This table holds mean nearest-neighbour distance, basal-plane product of resistivity and mean free path, density of states near the Fermi level and lattice parameter c for 6 crystals of space group I4/m. The values come from r2SCAN calculations in the unnamed code.

```
crystal,mean nearest-neighbour distance (Å),basal-plane product of resistivity and mean free path (×10⁻¹⁶ Ω m²),DOS within 0.2 eV of the Fermi level (states/eV per atom),c (Å)
Ni4Mo,2.507,12.3,0.984,3.52
Al4Co,2.639,19.8,0.414,3.77
Cu4Mo,2.488,15.0,0.786,3.88
Pt4Mo,2.743,12.0,0.875,3.90
Al4Cu,2.724,7.5,0.336,3.93
Al4Ag,2.823,8.2,0.327,4.03
```

Where the basal-plane product of resistivity and mean free path is larger, the lattice parameter c is mostly smaller. Compare Al4Co and Ni4Mo: the basal-plane product of resistivity and mean free path is 19.8 ×10⁻¹⁶ Ω m² against 12.3 ×10⁻¹⁶ Ω m², the lattice parameter c 3.77 Å against 3.52 Å, so Al4Co combines a larger basal-plane product of resistivity and mean free path with a lattice parameter c that is larger.